Overview of the elastic constant C33 and Debye temperature of crystals of space group I-4 that contain arsenic

This table gives the elastic constant C33 and Debye temperature of 9 crystals of space group I-4 that contain arsenic. All values were calculated with PET-OMat-S+D3(BJ) using UPET.

| crystal | C33 (GPa) | elastic Debye temperature (K) |
|---|---|---|
| In5AsP4 | 87.0 | 275.06 |
| Ga5Sb4As | 81.4 | 260.38 |
| MgCdSn2As4 | 67.0 | 223.37 |
| Ga4InAsP4 | 112.8 | 362.45 |
| Al5AsP4 | 125.5 | 496.55 |
| Ga4InAs5 | 94.2 | 288.85 |
| Ga5AsP4 | 121.9 | 397.98 |
| AlGa4As5 | 103.7 | 330.44 |
| Ga4InAs4P | 98.7 | 309.61 |

The lowest elastic constant C33 in this set is that of MgCdSn2As4 (67.0 GPa), and the highest is that of Al5AsP4 (125.5 GPa). The order of the crystals by Debye temperature is identical to their order by elastic constant C33.

I find a mean elastic constant C33 of 109.2 GPa for the 5 crystals that contain phosphorus, and 86.6 GPa for the rest. The elastic constant C33 decreases monotonically along Al5AsP4 125.5 GPa, Ga5AsP4 121.9 GPa, In5AsP4 87.0 GPa, where only one element changes down a group.